This table holds calculated lattice parameter b, maximum zone-centre phonon frequency without LO shift and formation energy for 9 crystals of space group P2/m. The method is SevenNet-l3i5+D3(BJ), and the program is SevenNet. The mean atomic mass is read off the formula. It is not an output of the calculations.

```
crystal    b (Å)  mean atomic mass (u)  max. phonon at Γ, no LO shift (cm⁻¹)  formation energy (eV/atom)
Sc5InN6    3.194                 35.30                                 659.1                     -1.7327
HfCd4SiO8  3.090                 56.01                                 763.7                     -1.9050
Sc5GaN6    3.146                 31.55                                 687.8                     -1.7845
AlInCu2O4  3.057                 41.61                                 718.9                     -1.5613
Sc5AlN6    3.123                 27.98                                 735.7                     -1.9424
Cd4SiSnO8  3.082                 51.74                                 746.9                     -1.5368
BiSbTe3    4.324                142.71                                 157.4                     -0.1949
ScAlCu2O4  3.019                 32.88                                 719.2                     -2.1941
YSc5N6     3.216                 33.14                                 659.1                     -2.0453
```

The maximum zone-centre phonon frequency without LO shift ranges from 157.4 cm⁻¹ for BiSbTe3 up to 763.7 cm⁻¹ for HfCd4SiO8. Crystals with a larger lattice parameter b mostly have a lower maximum zone-centre phonon frequency without LO shift. HfCd4SiO8 and ScAlCu2O4 go against this. HfCd4SiO8 has the larger lattice parameter b, 3.090 Å to 3.019 Å, while its maximum zone-centre phonon frequency without LO shift of 763.7 cm⁻¹ is higher than the 719.2 cm⁻¹ of ScAlCu2O4. A further exception is Sc5AlN6 compared with AlInCu2O4. By lattice parameter b, Sc5AlN6 comes out ahead with 3.123 Å against 3.057 Å. Its maximum zone-centre phonon frequency without LO shift is nonetheless higher, 735.7 cm⁻¹ against 718.9 cm⁻¹.